Each row is one of 12 arsenic-doped crystals, and the columns give its change in volume per atom, distance to the site's neighbours and substitution energy as calculated with HSE06 using the unnamed plane-wave code.

| crystal | crystal structure | defect | change in volume (%) | mean distance to neighbours (Å) | substitution energy (eV) |
|---|---|---|---|---|---|
| HfNi2Si2 | I4/mmm | As-doped, cell of 45 atoms | 0.4 | 2.309 | 0.36 |
| Ga4SnSb2Se | I-42m | As-doped, cell of 40 atoms | −1.1 | 2.494 | −0.37 |
| Hf2Ni2Si3 | Cmcm | As-doped, cell of 28 atoms | 0.6 | 2.398 | 0.74 |
| Bi | R-3m | As-doped, cell of 32 atoms | −1.1 | 3.214 | 0.16 |
| TaNO | P2_1/c | As-doped, cell of 48 atoms | 3.2 | 2.428 | 6.05 |
| Hf2Ge | I4/mcm | As-doped, cell of 24 atoms | −0.3 | 2.797 | −0.64 |
| PbTiO3 | P4mm | As-doped, cell of 40 atoms | 0.7 | 1.920 | 7.45 |
| IrO2 | P4_2/mnm | As-doped, cell of 24 atoms | 5.7 | 2.194 | 3.81 |
| Ir | fcc | As-doped, cell of 36 atoms | 0.3 | 2.720 | 1.08 |
| Ga2S3 | P6_1 | As-doped, cell of 30 atoms | 0.7 | 2.432 | 1.96 |
| FeSi | CsCl type | As-doped, cell of 32 atoms | 1.7 | 2.383 | 2.72 |
| Pd2Si | P-62m | As-doped, cell of 27 atoms | 0.9 | 2.638 | 0.64 |

Compare the substitution energy and distance to the site's neighbours columns: a higher substitution energy tends to go with a smaller distance to the site's neighbours. As-doped HfNi2Si2 and As-doped Ga2S3 break the rule: As-doped Ga2S3 has a higher substitution energy (1.96 eV against 0.36 eV) and still a larger distance to the site's neighbours (2.432 Å against 2.309 Å).

Take one more pair, As-doped TaNO and As-doped FeSi. The substitution energy is 6.05 eV for As-doped TaNO and 2.72 eV for As-doped FeSi, so As-doped TaNO has the higher substitution energy. Still, the distance to the site's neighbours of As-doped TaNO (2.428 Å) is larger than that of As-doped FeSi (2.383 Å). Mean distance to the site's neighbours: 2.181 Å for the 3 crystals that contain oxygen, 2.598 Å for all others.